### Calculated distance to the site's neighbours, change in volume per atom and density of states near the Fermi level of point defects in crystals that contain gallium

Using VASP at the PBEsol level, the distance to the site's neighbours, change in volume per atom and density of states near the Fermi level were worked out for 12 point defects in crystals that contain gallium, as the table shows.

```
crystal     crystal structure                                            defect  mean distance to neighbours (Å)  change in volume (%)  DOS within 0.4 eV of the Fermi level (states/eV per atom)
Nb3Ga2                 P4/mbm                        Sc-doped, cell of 30 atoms                             2.71                 0.751                                                       0.49
Ga2SbAs                  P3m1                                           11.1% S                             2.51                 0.243                                                       0.16
Al2GaInSb4               P222                                            25% Cd                             3.00                -0.417                                                       0.36
LaGa2                    Cmmm  25% Y, −2.4% biaxial strain in the (11-20) plane                             3.23                -1.192                                                       0.55
GaInPt           half-Heusler                        Ni-doped, cell of 24 atoms                             2.56                -1.666                                                       0.43
Ga2CO                    P3m1                         P-doped, cell of 36 atoms                             2.30                 4.542                                                       0.10
Al2Ga4P3N3                 Cm                                           16.7% C                             2.01                -0.014                                                       0.11
GaMo2C               P6_3/mmc  25% Sn, +1.2% biaxial strain in the (0001) plane                             2.99                 1.593                                                       0.60
GaPd5As                P4/mmm                        Cd-doped, cell of 28 atoms                             2.81                 1.147                                                       0.22
Be4GaRe                 F-43m                        Al-doped, cell of 24 atoms                             2.58                -0.126                                                       0.48
Ga2PN                     R3m                        Ge-doped, cell of 28 atoms                             2.33                 0.579                                                       0.14
Ga4BiAs3                 Pmm2                                          8.33% Si                             2.40                -0.523                                                       0.10
```

At one end of the range was LaGa2 with 25% Y, with a distance to the site's neighbours of 3.23 Å. At the other was Al2Ga4P3N3 with 16.7% C, with 2.01 Å. Crystals with a higher density of states near the Fermi level mostly had a larger distance to the site's neighbours as well. The tendency did not hold for Sc-doped Nb3Ga2 and Al2GaInSb4 with 25% Cd. Although Sc-doped Nb3Ga2 had the higher density of states near the Fermi level, 0.49 states/eV per atom against 0.36 states/eV per atom, its distance to the site's neighbours was smaller (2.71 Å against 3.00 Å).